Crystals that contain platinum: formation energy and mean nearest-neighbour distance

Below are formation energy and mean nearest-neighbour distance of 8 crystals that contain platinum. All values come from PET-OMat-S calculations in UPET 0.3.1.

\begin{tabular}{lrr}
\hline
crystal & formation energy (eV/atom) & mean nearest-neighbour distance (Å) \\
\hline
GdYPt2Sb2 (R3m) & -1.187 & 2.863 \\
VPt2 (Immm) & -0.557 & 2.705 \\
NaLaPt10 (P6/mmm) & -0.472 & 2.763 \\
Ti2CuPt (P4/mmm) & -0.468 & 2.692 \\
Pt2P (antifluorite) & -0.252 & 2.494 \\
Fe3CoNiPt (P4mm) & -0.070 & 2.510 \\
Fe3Co2Ni6Pt (Pm) & -0.059 & 2.480 \\
Ga3Pt3BC (Amm2) & 0.334 & 2.204 \\
\hline
\end{tabular}

Crystals with a larger mean nearest-neighbour distance mostly have a lower formation energy. The trend does not hold for NaLaPt10 and VPt2. With 2.763 Å against 2.705 Å, the mean nearest-neighbour distance of NaLaPt10 is larger, while its formation energy, -0.472 eV/atom against -0.557 eV/atom, is higher. The formation energy is highest for Ga3Pt3BC, at 0.334 eV/atom, and lowest for GdYPt2Sb2, at -1.187 eV/atom.